**Crystals that contain tantalum and their volume per atom and density**

Below are the volume per atom and density of 16 crystals that contain tantalum. All values come from PBE calculations run in VASP 6.6.1.

| crystal | volume per atom (Å³) | density (g/cm³) |
|---|---|---|
| Ta2AlCu (P4/mmm) | 16.0 | 11.751 |
| TaNb2N3 (Amm2) | 10.9 | 10.344 |
| TaGa6W (C2/m) | 15.8 | 10.286 |
| TaWO4 (Pmn2_1) | 11.7 | 10.165 |
| TaNb4N5 (I4/mmm) | 10.8 | 9.553 |
| Ta2NiO6 (P4_2/mnm) | 11.6 | 8.220 |
| TaInO4 (P2/c) | 12.5 | 7.957 |
| TaNb2V3C6 (P-6) | 11.4 | 7.160 |
| Sr2TaBiO6 (P4/mmm) | 15.7 | 7.011 |
| Na2TaNbO6 (P4mm) | 12.7 | 5.448 |
| Ba2ScTaS6 (R-3) | 24.3 | 4.735 |
| Ta2NbVO10 (Amm2) | 16.8 | 4.713 |
| TaVO5 (I4mm) | 17.4 | 4.259 |
| Ta2S5 (C2/m) | 31.1 | 3.980 |
| NaLiTaNbS6 (R3) | 20.8 | 3.963 |
| CsKTaCl6 (F-43m) | 31.0 | 3.365 |

The largest volume per atom in the table belongs to Ta2S5, at 31.1 Å³, and the smallest to TaNb4N5, at 10.8 Å³. As a rule, a larger volume per atom goes along with a lower density in this table. The trend does not hold for Ta2AlCu and TaNb2V3C6. Although Ta2AlCu has the larger volume per atom (16.0 Å³ against 11.4 Å³), its density is higher: 11.751 g/cm³ against 7.160 g/cm³. For Ta2AlCu the volume per atom is larger than for TaNb2V3C6, yet the density is higher. The reason is the heavier atoms of Ta2AlCu, 113.11 u on average against 49.30 u, as density equals mean atomic mass over volume per atom. On average, the volume per atom comes to 25.4 Å³ for the 3 crystals that contain sulfur, against 14.9 Å³ for the rest. Close in volume per atom, at 16.0 Å³ and 15.7 Å³, Ta2AlCu and Sr2TaBiO6 still lie well apart in density, with 11.751 g/cm³ and 7.011 g/cm³.

Volumes from PBE are usually slightly larger than measured ones, which makes the densities slightly too low. These calculations leave open whether all the crystals can be made, and some are known only on paper.